### Computed values of maximum atomic spin moment and gap between filled and empty levels, point defects in crystals that contain zirconium

We ran r2SCAN calculations in VASP for 7 point defects in crystals that contain zirconium. The table gives the resulting maximum atomic spin moment and gap between filled and empty levels for each of them.

```
crystal      crystal structure                             defect  max. spin moment of an atom (μB)  gap between filled and empty levels (eV)
Sr2ZrTiO6                 I4/m          N-doped, cell of 30 atoms                              0.53                                       0.0
Li2ZrTeO6                   R3         Nb-doped, cell of 40 atoms                              0.18                                       0.0
ZrTi3O8                     P2  Ti interstitial, cell of 25 atoms                              0.81                                       0.1
ZrO2                    Pca2_1       Zr vacancy, cell of 23 atoms                              0.78                                       0.2
ZrHf2Ni4Sb4              I-42m         Co-doped, cell of 44 atoms                              1.07                                       0.5
Zr3Hf3N4O6                  Cm                            16.7% V                              1.03                                       0.9
ZrMnO3                     R3c  He interstitial, cell of 41 atoms                              4.47                                       2.8
```

- The largest maximum atomic spin moment in the table belongs to the He interstitial in ZrMnO3, with 4.47 μB, and the smallest to Nb-doped Li2ZrTeO6, with 0.18 μB.
- Crystals with a larger gap between filled and empty levels mostly have a larger maximum atomic spin moment as well.
- This does not hold for the Zr vacancy in ZrO2 and the Ti interstitial in ZrTi3O8. The gap between filled and empty levels of the Zr vacancy in ZrO2 is larger (0.2 eV against 0.1 eV), but its maximum atomic spin moment of 0.78 μB is smaller than the 0.81 μB of the Ti interstitial in ZrTi3O8.